Here we report the maximum shift of a host atom and outward shift of the neighbours for 13 point defects in crystals that contain germanium, all calculated with MACE-MPA-0 using MACE 0.3.16.

```
crystal,crystal structure,defect,max. shift of a host atom (Å),mean outward shift of neighbours (Å)
Si2Ge3Sn,P3m1,"Sn-on-Si antisite (site 2 of 2), cell of 24 atoms",0.21,0.166
Ge3SnO8,Cmmm,"Sn-on-Ge antisite (site 1 of 2), cell of 24 atoms",0.13,0.105
IrGeP,Pmn2_1,"Ge-on-P antisite, cell of 24 atoms",0.10,0.086
Si3GeO8,Cmmm,"Ge-on-Si antisite (site 1 of 2), cell of 24 atoms",0.09,0.070
MoSiGe,I4mm,"Mo vacancy, cell of 26 atoms",0.06,0.008
W2MoSi5Ge,Cm,"Mo-on-W antisite (next to 3 Ge and 7 Si), cell of 27 atoms",0.01,-0.005
Si4Ge3,R3m,"Si-on-Ge antisite (site 3 of 6), cell of 42 atoms",0.05,-0.048
Si5GeSn2,Cmm2,"Ge-on-Sn antisite, cell of 32 atoms",0.14,-0.138
BeGeAsP,R3m,"Be-on-Ge antisite, cell of 28 atoms",0.25,-0.151
SiGe,Cm,"Si vacancy (site 6 of 6), cell of 35 atoms",0.32,-0.277
Si4GeC,Imm2,"C-on-Si antisite (next to 1 Ge and 3 Si), cell of 30 atoms",0.34,-0.304
Si2Ge,C2/m,"Ge vacancy (next to 3 Ge and 1 Si), cell of 71 atoms",0.40,-0.335
Si3Ge2,C2/m,"Si vacancy (site 2 of 3), cell of 29 atoms",1.98,-0.529
```

The maximum shift of a host atom ranges from 0.01 Å for the Mo-on-W antisite in W2MoSi5Ge to 1.98 Å for the Si vacancy in Si3Ge2. A larger outward shift of the neighbours generally goes with a smaller maximum shift of a host atom in this table. The tendency does not hold for the Sn-on-Si antisite in Si2Ge3Sn and the Si-on-Ge antisite in Si4Ge3. Although the Sn-on-Si antisite in Si2Ge3Sn has a larger outward shift of the neighbours (0.166 Å, against -0.048 Å for the Si-on-Ge antisite in Si4Ge3), its maximum shift of a host atom of 0.21 Å is larger than the 0.05 Å of the Si-on-Ge antisite in Si4Ge3.